Results for crystals that contain silver: density, elastic constant C12, elastic constant C44 and minimum optical phonon frequency

We calculated density, elastic constant C12, elastic constant C44 and minimum optical phonon frequency for 8 crystals that contain silver with MACE-MPA-0. MACE was used for all runs. The results are listed below.

```
crystal,density (g/cm³),C12 (GPa),C44 (GPa),min. optical phonon at Γ (cm⁻¹)
Co4AgRh (P-6),9.60,116,51.5,117.17
InCuAgAu (F-43m),11.50,104,36.3,87.64
Al9NiAgIr (P4mm),5.61,88,13.0,31.23
Cu3Ag3Sn2 (R-3m),9.14,86,7.2,37.93
Ti7Al4Ag3 (P4mm),5.48,73,91.7,44.87
Mn3Cu5Ag2 (P4/mmm),8.27,63,74.9,55.19
Li2AgSb (Heusler),5.75,47,38.3,38.05
AlAgTe2 (R3m),5.07,29,7.8,29.05
```

For Co4AgRh the minimum optical phonon frequency is 117.17 cm⁻¹, the highest value here. For AlAgTe2 it is 29.05 cm⁻¹, the lowest value. Crystals with a higher density mostly have a higher minimum optical phonon frequency as well. Cu3Ag3Sn2 and Ti7Al4Ag3 go against this tendency. Cu3Ag3Sn2 has the higher density of the two (9.14 g/cm³ against 5.48 g/cm³). Yet its minimum optical phonon frequency is lower: 37.93 cm⁻¹ against 44.87 cm⁻¹. Averaged over the 3 crystals that contain aluminium, the minimum optical phonon frequency is 35.05 cm⁻¹. Over the remaining crystals it is 67.20 cm⁻¹.